The table below gives the volume per atom and density of 12 crystals that contain sulfur, as calculated with PET-OMat-S in UPET.

<table>
<tr><th>crystal</th><th>structure</th><th>volume per atom (Å³)</th><th>density (g/cm³)</th></tr>
<tr><td>LiIrS2</td><td>P-3m1</td><td>16.10</td><td>6.8</td></tr>
<tr><td>Pb4TeSe2S</td><td>Pmmm</td><td>30.62</td><td>7.8</td></tr>
<tr><td>Li12Mn4SO11</td><td>Amm2</td><td>11.10</td><td>2.7</td></tr>
<tr><td>RbYS2</td><td>R-3m</td><td>27.67</td><td>3.6</td></tr>
<tr><td>Cs2LiVS4</td><td>Fddd</td><td>32.27</td><td>2.9</td></tr>
<tr><td>InTlS2</td><td>I222</td><td>27.00</td><td>5.9</td></tr>
<tr><td>CoAsS</td><td>P2_13</td><td>14.49</td><td>6.3</td></tr>
<tr><td>Y2CdS4</td><td>spinel</td><td>25.73</td><td>3.9</td></tr>
<tr><td>V4GaS8</td><td>F-43m</td><td>17.67</td><td>3.8</td></tr>
<tr><td>ZnGeCS</td><td>P3m1</td><td>15.57</td><td>4.9</td></tr>
<tr><td>Cu2AuAsSe2S2</td><td>Cmm2</td><td>21.76</td><td>5.9</td></tr>
<tr><td>Mg6Se5S</td><td>P3m1</td><td>26.27</td><td>3.0</td></tr>
</table>

No clear relation between the density and the volume per atom can be seen in this table. The density follows from the mean atomic mass in u divided by the volume per atom in Å³, times 1.6605 to convert to g/cm³. Of all crystals listed, Pb4TeSe2S has the highest density, at 7.8 g/cm³, and Li12Mn4SO11 the lowest, at 2.7 g/cm³.